Values of density, mean nearest-neighbour distance and formation energy were calculated for 7 crystals that contain copper using PBEsol in the unnamed code and are tabulated here. The mean atomic mass is computed from the formula and is not an output of the calculations.

```
crystal	structure	mean atomic mass (u)	density (g/cm³)	mean nearest-neighbour distance (Å)	formation energy (eV/atom)
InCuAu	half-Heusler	125.1	10.612	2.672	0.03
AlCuAu	half-Heusler	95.8	9.743	2.515	-0.10
Al6Cu5Pt	Pmmm	56.2	7.075	2.574	-0.32
YCu2Si2	I4/mmm	54.4	5.926	2.481	-0.67
LaY2Cu3O6	C2/m	50.3	5.253	1.927	-2.37
CoCuSi4	R-3m	39.1	4.872	2.305	-0.26
Al3Cu	Cu3Au type	36.1	4.075	2.751	-0.04
```

Of the crystals in the table, InCuAu has the highest density, at 10.612 g/cm³, and Al3Cu has the lowest density, at 4.075 g/cm³. The order of the crystals is identical whether they are sorted by density or by mean atomic mass.